Crystals that contain zinc and their elastic constant C11, density and formation energy

This table covers 10 crystals that contain zinc. Their elastic constant C11, density and formation energy were calculated with MACE-MPA-0+D3(BJ) using MACE.

| crystal | structure | C11 (GPa) | density (g/cm³) | formation energy (eV/atom) |
|---|---|---|---|---|
| HfZnCdGeO6 | R3 | 343.70 | 7.794 | −2.210 |
| ZnIn4CdO8 | F-43m | 182.53 | 6.676 | −1.686 |
| HfZnAl2O6 | P-3m1 | 305.93 | 5.827 | −2.872 |
| ZnSe | wurtzite | 101.31 | 5.229 | −0.687 |
| MgZn5O6 | P31m | 197.91 | 5.117 | −1.789 |
| Zn5HgS6 | P3m1 | 110.78 | 4.872 | −0.741 |
| Mg3ZnGe2O8 | P-3m1 | 160.50 | 4.383 | −2.284 |
| Mg2Zn4Se5S | P3m1 | 90.47 | 4.366 | −0.883 |
| Zn3CdS4 | P-43m | 89.60 | 4.356 | −0.810 |
| MgZnSe2 | P6_3mc | 86.14 | 4.197 | −0.956 |

The elastic constant C11 ranges from 86.14 GPa for MgZnSe2 to 343.70 GPa for HfZnCdGeO6. In most cases, a crystal whose density is higher also has a higher elastic constant C11. Compared with Mg3ZnGe2O8, ZnSe has a higher density, 5.229 g/cm³ against 4.383 g/cm³. Even so, its elastic constant C11 of 101.31 GPa is lower than that of Mg3ZnGe2O8, 160.50 GPa. The 5 crystals that contain oxygen have a mean elastic constant C11 of 238.11 GPa. The others average 95.66 GPa.